## Crystals that contain manganese compared by net spin moment per atom and formation energy

The table lists the net spin moment per atom and formation energy of 11 crystals that contain manganese, calculated with PBE in SIESTA.

| crystal | net moment per atom (μB) | formation energy (eV/atom) |
|---|---|---|
| Na2MnZnAs2 (P-4m2) | 0.000 | −0.4353 |
| CsLuMn2O6 (P-6m2) | 0.587 | −1.8974 |
| Mn3Ga2Fe3C2 (P-4m2) | 0.887 | −0.0977 |
| LuMn6Ge2Sn4 (P6/mmm) | 0.960 | −0.1834 |
| MnFePt6 (P4/mmm) | 1.113 | −0.3070 |
| MgMnSe2 (Cm) | 1.250 | −0.8586 |
| Mn2Co3Ni3 (P-4m2) | 1.343 | −0.0032 |
| Mn2CoAgSb2 (R3m) | 1.344 | 0.1148 |
| Mn2Co3Pt3 (P-4m2) | 1.539 | −0.1510 |
| Mn2Co3Pd3 (P-4m2) | 1.664 | −0.0161 |
| Mn2Fe3Ni5 (P2/m) | 1.836 | −0.0473 |

The highest formation energy belongs to Mn2CoAgSb2 (0.1148 eV/atom) and the lowest to CsLuMn2O6 (−1.8974 eV/atom). Crystals with a larger net spin moment per atom mostly have a higher formation energy as well.

Compare MgMnSe2 with Mn3Ga2Fe3C2: the net spin moment per atom is 1.250 μB and 0.887 μB respectively, so MgMnSe2 has the larger net spin moment per atom, yet its formation energy is lower (−0.8586 eV/atom against −0.0977 eV/atom). The tendency also fails for Mn2Fe3Ni5 and Mn2CoAgSb2. Although Mn2Fe3Ni5 has the larger net spin moment per atom of the two (1.836 μB, against 1.344 μB for Mn2CoAgSb2), its formation energy is lower: −0.0473 eV/atom as opposed to 0.1148 eV/atom. Averaged over the 4 crystals that contain cobalt, the formation energy is −0.0139 eV/atom, against −0.5467 eV/atom for the rest.